Calculated with PET-OMat-S in UPET, the shear modulus and longitudinal speed of sound of 19 crystals of space group Fm-3m are collected in the table below.

| crystal | shear modulus (GPa) | longitudinal speed of sound (km/s) |
|---|---|---|
| Nd2AlFeO6 | 115 | 7.073 |
| LaGdB12 | 94 | 7.591 |
| Ni7W | 93 | 5.616 |
| Ba2LuNbO6 | 86 | 6.017 |
| Mn3Al | 83 | 5.997 |
| RbLaV2O6 | 76 | 6.821 |
| Ba2MgTeO6 | 68 | 5.686 |
| BaSrRu2O6 | 67 | 6.006 |
| Ba2CaTeO6 | 63 | 5.683 |
| La2MnFeO6 | 54 | 5.271 |
| Cu7Pd | 50 | 4.731 |
| CoWPb2O6 | 48 | 4.624 |
| GaCu7 | 45 | 4.699 |
| Cd6Mo | 40 | 3.889 |
| RbKCd2F6 | 22 | 4.443 |
| Li6MnCl8 | 17 | 4.638 |
| Li3In | 14 | 3.749 |
| Na2NiF6 | 13 | 3.775 |
| Cs2AgSbBr6 | 7 | 2.724 |

In most pairs, the crystal with the higher longitudinal speed of sound also has the higher shear modulus. BaSrRu2O6 and Ni7W run against this tendency: BaSrRu2O6 has the higher longitudinal speed of sound (6.006 km/s against 5.616 km/s), yet its shear modulus is lower, 67 GPa against 93 GPa. The highest longitudinal speed of sound in the table belongs to LaGdB12, at 7.591 km/s, and the lowest to Cs2AgSbBr6, at 2.724 km/s.